Effective hole mass and elastic constant C12 of crystals of space group R3m

The table below lists the effective hole mass and elastic constant C12 of 16 crystals of space group R3m, calculated with PBE+D3(BJ) in VASP.

```
crystal    hole mass (mₑ)  C12 (GPa)
MoAsBr                1.1      36.49
MoS2                  0.7      57.28
In2PBr                0.7      21.79
Mg2SbI                0.3      30.07
Al2PBr                0.4      23.96
MoSe2                 0.9      43.04
BiAsTeSe2             0.2      26.63
HgPbSe2               0.5      27.01
GaInSe2               0.1      21.63
Ga2PBr                0.6      24.29
Al2SeS                0.5      27.00
WSeS                  0.7      45.63
LiAsNF                1.5      84.37
Al2TeSe               0.3      20.87
Bi2Te2Se              0.1      21.16
MoSeS                 0.8      49.22
```

The data suggest that effective hole mass and elastic constant C12 are linked, in the sense that a higher elastic constant C12 is mostly found together with a larger effective hole mass. A counterexample is provided by In2PBr and Mg2SbI. The former has the larger effective hole mass, 0.7 mₑ as opposed to 0.3 mₑ, but the lower elastic constant C12, 21.79 GPa as opposed to 30.07 GPa. Another case of this kind concerns MoAsBr and MoS2. The effective hole mass of MoAsBr, at 1.1 mₑ, is larger than the 0.7 mₑ found for MoS2. Nevertheless, its elastic constant C12 is lower, with 36.49 GPa compared with 57.28 GPa.